This table gives densities of states near the Fermi level for 13 crystals of space group C2/m. They were computed in CP2K at the PBE level. The crystal structures were relaxed beforehand with PBEsol. The mean atomic mass is taken from the formula rather than from the calculations.

```json
[
  {"crystal": "Co2PtSnO4", "mean atomic mass (u)": 62.0, "DOS within 0.2 eV of the Fermi level (states/eV per atom)": 0.251},
  {"crystal": "TiW4", "mean atomic mass (u)": 156.6, "DOS within 0.2 eV of the Fermi level (states/eV per atom)": 0.620},
  {"crystal": "TaAl6W", "mean atomic mass (u)": 65.8, "DOS within 0.2 eV of the Fermi level (states/eV per atom)": 0.390},
  {"crystal": "CoMo2S4", "mean atomic mass (u)": 54.2, "DOS within 0.2 eV of the Fermi level (states/eV per atom)": 0.485},
  {"crystal": "Zr4CN3", "mean atomic mass (u)": 52.4, "DOS within 0.2 eV of the Fermi level (states/eV per atom)": 0.277},
  {"crystal": "HfNb", "mean atomic mass (u)": 135.7, "DOS within 0.2 eV of the Fermi level (states/eV per atom)": 1.280},
  {"crystal": "FeNiW4B4", "mean atomic mass (u)": 89.3, "DOS within 0.2 eV of the Fermi level (states/eV per atom)": 0.383},
  {"crystal": "PdBi2", "mean atomic mass (u)": 174.8, "DOS within 0.2 eV of the Fermi level (states/eV per atom)": 0.357},
  {"crystal": "Nb2W3", "mean atomic mass (u)": 147.5, "DOS within 0.2 eV of the Fermi level (states/eV per atom)": 0.477},
  {"crystal": "PdPtSi", "mean atomic mass (u)": 109.9, "DOS within 0.2 eV of the Fermi level (states/eV per atom)": 0.311},
  {"crystal": "AgAu4", "mean atomic mass (u)": 179.2, "DOS within 0.2 eV of the Fermi level (states/eV per atom)": 0.276},
  {"crystal": "NaHfGa8", "mean atomic mass (u)": 75.9, "DOS within 0.2 eV of the Fermi level (states/eV per atom)": 0.333},
  {"crystal": "TaNbC2", "mean atomic mass (u)": 74.5, "DOS within 0.2 eV of the Fermi level (states/eV per atom)": 0.346}
]
```

At 1.280 states/eV per atom, the density of states near the Fermi level of HfNb is the highest in the table. The lowest is that of Co2PtSnO4, at 0.251 states/eV per atom. No clear connection between the density of states near the Fermi level and the mean atomic mass appears in these data. Zr4CN3 and AgAu4 show that a similar density of states near the Fermi level need not mean a similar mean atomic mass. The densities of states near the Fermi level are 0.277 states/eV per atom and 0.276 states/eV per atom, the mean atomic masses 52.4 u and 179.2 u. Of the crystals, 3 contain niobium. Their mean density of states near the Fermi level is 0.701 states/eV per atom, compared with 0.368 states/eV per atom for the remainder.